**Point defects in crystals that contain barium and their gap between filled and empty levels and maximum atomic spin moment**

Here we collect 14 point defects in crystals that contain barium. For each one the table gives the gap between filled and empty levels and maximum atomic spin moment, calculated with HSE06 using the unnamed plane-wave code. The geometries come from an earlier relaxation with PBE.

| crystal | crystal structure | defect | gap between filled and empty levels (eV) | max. spin moment of an atom (μB) |
|---|---|---|---|---|
| Ba2CoH6O6 | P2_1/c | H vacancy (site 3 of 3), cell of 29 atoms | 3.2 | 2.837 |
| Ba2NaCu2AgO4 | P-1 | Pb-doped, cell of 30 atoms | 1.3 | 0.073 |
| Ba2MnO3 | C2/c | Ga-doped, cell of 24 atoms | 0.8 | 3.888 |
| Ba3HfTi2O9 | Pmm2 | Hf-on-Ba antisite (site 2 of 2), cell of 30 atoms | 0.7 | 0.325 |
| Ba2BiSbCl2O4 | Amm2 | Cl vacancy (21-fold site), cell of 29 atoms | 0.7 | 0.016 |
| Ba3NaRu2O9 | P6_3/mmc | La-doped, cell of 30 atoms | 0.1 | 1.383 |
| BaTiO3 | P6_3/mmc | Fe-doped, cell of 30 atoms | 0.0 | 3.738 |
| Ba2TaAlO6 | P4/mmm | Ba vacancy, cell of 39 atoms | 0.0 | 0.301 |
| BaZrO3 | I4/mcm | Sc-doped, cell of 30 atoms | 0.0 | 0.100 |
| BaSrCa2N2Cl2 | R3m | Te-doped, cell of 32 atoms | 0.0 | 0.218 |
| BaSr2Ti3O9 | P-3m1 | O vacancy (site 2 of 2), cell of 29 atoms | 0.0 | 0.249 |
| Ba2TiPbO6 | P4mm | Ti vacancy, cell of 39 atoms | 0.0 | 0.882 |
| Ba2SrTi3O9 | P4mm | Ti vacancy (site 1 of 3), cell of 29 atoms | 0.0 | 0.638 |
| Ba2ZrSnO6 | Fm-3m | N-doped, cell of 40 atoms | 0.0 | 0.680 |

In this table there is no clear relation between gap between filled and empty levels and maximum atomic spin moment. Ga-doped Ba2MnO3 comes out on top in maximum atomic spin moment, at 3.888 μB, while the Cl vacancy in Ba2BiSbCl2O4 sits at the bottom with 0.016 μB.